# Band gap, lattice parameter a and formation energy of crystals of space group Imm2 that contain phosphorus

For 7 crystals of space group Imm2 that contain phosphorus, the band gap, lattice parameter a and formation energy were obtained from revPBE calculations carried out in SIESTA, and the results are compiled below. The values of the mean atomic mass are derived from the composition alone and are not results of the calculations. Calculated with revPBE, band gaps typically fall below the measured values.

| crystal | band gap (eV) | a (Å) | mean atomic mass (u) | formation energy (eV/atom) |
|---|---|---|---|---|
| TaNb3P4 | 0.000 | 3.3426 | 72.95 | -0.98 |
| TaNbP2 | 0.000 | 3.3478 | 83.95 | -0.97 |
| Ga2SbAsP2 | 0.000 | 4.0488 | 66.35 | -0.04 |
| GaIn2As2P | 0.000 | 4.2563 | 80.03 | -0.29 |
| Ga2InAsP2 | 0.419 | 4.0901 | 65.19 | -0.33 |
| AlGa2AsP2 | 1.421 | 3.9928 | 50.55 | -0.46 |
| Al3As2P | 1.588 | 4.0327 | 43.63 | -0.55 |

A broad positive correlation between lattice parameter a and formation energy is observed, with a larger lattice parameter a mostly going together with a higher formation energy. This tendency is not followed by GaIn2As2P and Ga2SbAsP2. Although the lattice parameter a of GaIn2As2P is larger (4.2563 Å against 4.0488 Å), its formation energy of -0.29 eV/atom is lower than the -0.04 eV/atom of Ga2SbAsP2. A mean lattice parameter a of 4.0970 Å is found for the 4 crystals that contain gallium, and of 3.5744 Å for the others.